Calculated change in volume per atom, distance to the site's neighbours and substitution energy for point defects in crystals that contain magnesium

The table lists change in volume per atom, distance to the site's neighbours and substitution energy for 12 point defects in crystals that contain magnesium, all calculated with PET-MAD-S 1.6 in UPET.

```
crystal	crystal structure	defect	change in volume (%)	mean distance to neighbours (Å)	substitution energy (eV)
CaMgHf2P4	P4/mmm	In-doped, cell of 64 atoms	0.367	2.6982	1.36
MgHf2IN3	P4/mmm	Bi-doped, cell of 28 atoms	2.616	2.3834	6.85
MgO	wurtzite	Ga-doped, cell of 36 atoms	0.172	1.8816	2.77
Mg2AsI	P3m1	Al-doped, −0.75% biaxial strain in the (0001) plane, cell of 36 atoms	-0.100	2.4139	0.30
MgIn3	Cu3Au type	Li-doped, cell of 32 atoms	-0.663	3.2122	-0.54
MgAgSb	half-Heusler	Ge-doped, cell of 24 atoms	-1.902	2.7073	0.58
MgSc	CsCl type	Cu-doped, cell of 32 atoms	-1.972	2.9461	-0.16
Mg3Bi2	P-3m1	Sb-doped, cell of 30 atoms	1.280	3.2340	1.71
Mg3Sb2	P-3m1	Ag-doped, cell of 30 atoms	-0.696	2.9272	1.03
MgAl3	Cmmm	Si-doped, cell of 32 atoms	-0.481	2.8855	0.44
Mg2AsCl	P3m1	Si-doped, −1.2% biaxial strain in the (0001) plane, cell of 36 atoms	0.624	2.5667	2.65
MgAg	CsCl type	Cd-doped, cell of 32 atoms	0.312	2.8964	0.27
```

Sorting by substitution energy roughly sorts by change in volume per atom as well, with a higher substitution energy usually meaning a larger change in volume per atom. Compared with Cd-doped MgAg, Ag-doped Mg3Sb2 has a higher substitution energy, 1.03 eV against 0.27 eV, and nevertheless a smaller change in volume per atom, -0.696 % against 0.312 %.

A further pair goes against the trend as well. Compared with In-doped CaMgHf2P4, Ga-doped MgO has the higher substitution energy, 2.77 eV against 1.36 eV, but its change in volume per atom, at 0.172 %, is smaller than the 0.367 % of In-doped CaMgHf2P4. The largest change in volume per atom in the table belongs to Bi-doped MgHf2IN3 (2.616 %), the smallest change in volume per atom to Cu-doped MgSc (-1.972 %). Neutral defects throughout, and the energies assume atoms are exchanged with the pure elements.